The table lists the ionisation energy and minimum direct gap of 14 single layers, calculated with LDA in PySCF. Before these calculations, the structures had been relaxed with rev-vdW-DF2.

| crystal | ionisation energy (eV) | minimum direct gap (eV) |
|---|---|---|
| GeI2 | 6.21 | 2.502 |
| BN | 6.19 | 4.527 |
| MoS2 | 6.19 | 1.770 |
| PtSn3Se8 | 6.05 | 0.933 |
| WS2 | 5.91 | 1.951 |
| Ge2Sb2S5 | 5.60 | 0.719 |
| PbBi2Te4 | 5.58 | 1.213 |
| Sn2AsBr | 5.56 | 0.936 |
| BP | 5.46 | 0.856 |
| MoSe2 | 5.41 | 1.537 |
| Ge2Bi3SbTe8 | 5.34 | 1.003 |
| GeSnBi4Te8 | 5.19 | 0.983 |
| WSe2 | 5.13 | 1.648 |
| GeC | 4.78 | 1.957 |

In this table, the minimum direct gap and the ionisation energy show no clear relation.